### Elastic constant C11 and elastic constant C44 for a set of crystals that contain aluminium

For each of 12 crystals that contain aluminium the table gives elastic constant C11 and elastic constant C44 from PW91 calculations run in VASP 6.6.1.

```
crystal	structure	C11 (GPa)	C44 (GPa)
AlNi	CsCl type	205	114.86
AlAs	wurtzite	125	31.96
AlCu2Ru	Heusler	159	95.83
AlFe	CsCl type	260	138.29
AlGa2Sb3	I-4m2	89	35.84
AlB2N3	I-4m2	652	242.05
AlAs	zinc blende	104	51.52
AlCo	CsCl type	280	138.20
AlRu	CsCl type	317	121.73
AlB2As3	I-4m2	212	83.48
AlN	zinc blende	285	180.95
AlGa2As3	I-4m2	126	51.22
```

The highest elastic constant C44 belongs to AlB2N3, at 242.05 GPa, and the lowest elastic constant C44 to AlAs (wurtzite), at 31.96 GPa. In this table, a higher elastic constant C11 usually comes with a higher elastic constant C44. The tendency fails for AlRu compared with AlFe. Its elastic constant C11 is higher (317 GPa against 260 GPa), but its elastic constant C44 is lower (121.73 GPa against 138.29 GPa).